Calculations with MS2, carried out in GPAW 26.7.0, yielded the Fermi velocities of the 10 crystals that contain cobalt shown in the table. The geometries were taken from an earlier relaxation with PBE. The mean atomic mass is not a result of the calculations but follows from the chemical formula.

```
crystal            mean Fermi velocity (×10⁵ m/s)  mean atomic mass (u)
TaCoPtRu (P4mm)                             2.133                   134
TaCo2Ag (P4/mmm)                            3.907                   102
Co2Cu (CdI2 type)                           3.645                    60
TaAlCoRu (P4mm)                             2.999                    92
FeCo (CsCl type)                            4.936                    57
Al2CoCu (P4/mmm)                            6.669                    44
CoO (rock salt)                             1.189                    37
Ti2AlCo (P4/mmm)                            2.486                    45
Co2AgIr (P4/mmm)                            4.148                   104
CoMo2 (fluorite)                            4.385                    84
```

Within this set, the Fermi velocity gives no clear indication of the mean atomic mass. With 6.669 ×10⁵ m/s, the Fermi velocity of Al2CoCu is the highest in the table. That of CoO, 1.189 ×10⁵ m/s, is the lowest.